Calculations with PBE in VASP gave the density, formation energy and density of states near the Fermi level of 10 crystals that contain hafnium. The table shows the results.

| crystal | structure | density (g/cm³) | formation energy (eV/atom) | DOS within 0.2 eV of the Fermi level (states/eV per atom) |
|---|---|---|---|---|
| HfTa2O6 | P-3m1 | 11.16 | −2.70 | 0.333 |
| Zr2Hf3N5 | C2/m | 11.04 | −1.76 | 0.331 |
| Hf3N2 | R3m | 13.38 | −1.38 | 0.596 |
| ZrHf2TiSi4 | Pm | 7.52 | −0.82 | 0.264 |
| Hf2BC | R-3m | 11.87 | −0.72 | 0.391 |
| HfNiGe | P4/nmm | 10.93 | −0.69 | 0.449 |
| YHfRu2 | P4/mmm | 10.65 | −0.55 | 0.415 |
| YHf2V | Pmm2 | 9.20 | 0.31 | 1.114 |
| HfTiSi | half-Heusler | 6.92 | 0.52 | 2.352 |
| HfSnPbC | P3m1 | 9.72 | 0.74 | 0.664 |

The formation energy ranges from −2.70 eV/atom for HfTa2O6 to 0.74 eV/atom for HfSnPbC. The density of states near the Fermi level tends to follow the formation energy. When the formation energy is higher, the density of states near the Fermi level is mostly higher. ZrHf2TiSi4 and HfTa2O6 go against this trend. ZrHf2TiSi4 has the higher formation energy of the two, −0.82 eV/atom against −2.70 eV/atom. Yet its density of states near the Fermi level is lower: 0.264 states/eV per atom against 0.333 states/eV per atom.